# A table of maximum atomic spin moment and band gap for sheets that contain nickel

Below are the maximum atomic spin moment and band gap of 13 sheets that contain nickel. Each value comes from a rev-vdW-DF2 calculation carried out in VASP.

| crystal | form | max. spin moment of an atom (μB) | band gap (eV) |
|---|---|---|---|
| NiICl | 2 layers | 1.28 | 0.00 |
| CdNi2Br6 | 2 layers | 1.35 | 0.75 |
| Ni3BrCl5 | 2 layers | 1.42 | 0.57 |
| MnNiTe2 | 4 layers | 3.29 | 0.00 |
| FeNiCl4 | 2 layers | 3.54 | 0.00 |
| NiCl2 | 4 layers | 1.42 | 0.85 |
| NiIBr | 2 layers | 1.26 | 0.00 |
| NiH2O2 | 2 layers | 1.58 | 0.83 |
| NiPO3 | single layer | 1.55 | 0.89 |
| NiSnCl2O2 | 2 layers | 1.53 | 0.00 |
| NiI2 | 4 layers | 1.20 | 0.00 |
| MnNiSe2 | 4 layers | 3.19 | 0.00 |
| TiNiBr2O2 | 2 layers | 1.43 | 0.00 |

In this table, the band gap and the maximum atomic spin moment show no clear relation to each other. Averaged over the 3 crystals that contain iodine, the maximum atomic spin moment comes to 1.25 μB. For the remaining crystals the mean is 2.03 μB. At 3.54 μB, the maximum atomic spin moment of FeNiCl4 is the largest in the table. At the other end stands NiI2, whose maximum atomic spin moment of 1.20 μB is the smallest.